Values of density of states near the Fermi level, formation energy and mean nearest-neighbour distance for 7 crystals that contain nitrogen follow. They were calculated with GAM in VASP 6.6.1.

| crystal | structure | DOS within 0.2 eV of the Fermi level (states/eV per atom) | formation energy (eV/atom) | mean nearest-neighbour distance (Å) |
|---|---|---|---|---|
| Nb2VCN2 | I4/mmm | 0.54 | -0.2272 | 2.077 |
| TiNb2CN2 | I4/mmm | 0.32 | -0.4177 | 2.107 |
| WMoN | Imma | 0.55 | 0.2816 | 2.106 |
| VMoN | Imma | 0.53 | -0.1482 | 2.024 |
| TiMoN | Imma | 0.64 | -0.3460 | 2.036 |
| ZrNb2CN2 | I4/mmm | 0.38 | -0.3591 | 2.186 |
| Nb2MoCN2 | I4/mmm | 0.51 | -0.0220 | 2.107 |

Of all entries, ZrNb2CN2 has the largest mean nearest-neighbour distance and VMoN the smallest mean nearest-neighbour distance, at 2.186 Å and 2.024 Å. A larger mean nearest-neighbour distance tends to go with a lower density of states near the Fermi level, with some exceptions. Compared with VMoN, WMoN has the larger mean nearest-neighbour distance (2.106 Å against 2.024 Å), yet its density of states near the Fermi level of 0.55 states/eV per atom is higher than the 0.53 states/eV per atom of VMoN.